# Worked example on films that contain scandium: work function, band gap and mean nearest-neighbour distance

In the table, 11 films that contain scandium appear with their work function, band gap and mean nearest-neighbour distance. Each value was calculated with PBEsol in Quantum ESPRESSO.

| crystal | crystal structure | film | work function (eV) | band gap (eV) | mean nearest-neighbour distance (Å) |
|---|---|---|---|---|---|
| Sc5Al2B14(11-20) | – | 11 Å, Al at the surface | 5.22 | 0.000 | 1.9790 |
| Sc2GaIn3N6(100) | – | 10 Å, Ga at the surface | 4.62 | 0.000 | 2.0799 |
| ScCd3(0001) | P6_3/mmc | 4.8 Å | 4.12 | 0.000 | 2.9330 |
| ScBi(001) | rock salt | 9.0 Å | 4.08 | 0.000 | 2.9149 |
| Sc4CdPb(11-20) | P-6m2 | 7.5 Å | 3.78 | 0.000 | 2.9527 |
| ScInN2(10-10) | R-3m | 4.7 Å | 3.67 | 0.000 | 2.0928 |
| Sc2V(11-20) | P-6m2 | 4.7 Å | 3.62 | 0.000 | 2.6346 |
| ScVB2(010) | P2_1/m | 7.6 Å | 3.60 | 0.000 | 2.0002 |
| ScTaAl2(100) | Pmn2_1 | 5.7 Å | 3.52 | 0.000 | 2.7060 |
| YScInN3(100) | C2/m | 4.9 Å | 3.14 | 0.000 | 2.2484 |
| Y2Sc2AlPN4(010) | Imm2 | 6.8 Å | 3.10 | 0.000 | 2.1599 |

Knowing the mean nearest-neighbour distance of a crystal in this set did not tell us much about its work function. Reading down the column, we found the largest mean nearest-neighbour distance for Sc4CdPb(11-20) (2.9527 Å) and the smallest mean nearest-neighbour distance for Sc5Al2B14(11-20) (1.9790 Å).